This section turns to 14 crystals that contain oxygen, whose band gaps were computed with RS-DDH as implemented in the unnamed code and are listed in the table that follows. Structural relaxation had been performed earlier with r2SCAN, and the resulting crystal structures were used as they were. The mean atomic mass requires no calculation, since it is fixed by the chemical formula alone.

```
crystal    structure  band gap (eV)  mean atomic mass (u)
MgAl2O4       spinel          8.789                    20
Sc2SiSnO7         Cm          6.910                    32
SrCaTi2O6         R3          5.940                    32
Sc2TiSnO7         Cm          6.736                    33
Sc2GeSnO7         Cm          6.328                    36
ZnGeO3           R-3          5.131                    37
Zn2SiSnO6         R3          4.747                    37
HfZn2SiO6         R3          6.031                    43
TaNbGa2O8         Cm          5.974                    45
Y2InCu3O6       C2/m          3.659                    48
InCuO2          R-3m          2.027                    53
TaNbIn2O8         P2          5.447                    53
TaInO4          P2/c          5.851                    60
Ba2CuO2F        R-3m          4.861                    65
```

The largest band gap in the table is found for MgAl2O4, namely 8.789 eV, and the smallest for InCuO2, namely 2.027 eV. The band gap and the mean atomic mass tend to run in opposite directions here: a larger band gap usually goes together with a lower mean atomic mass. TaInO4 runs against this tendency: its band gap of 5.851 eV is larger than that of Zn2SiSnO6 (4.747 eV), yet its mean atomic mass, 60 u, is higher than the 37 u found for Zn2SiSnO6.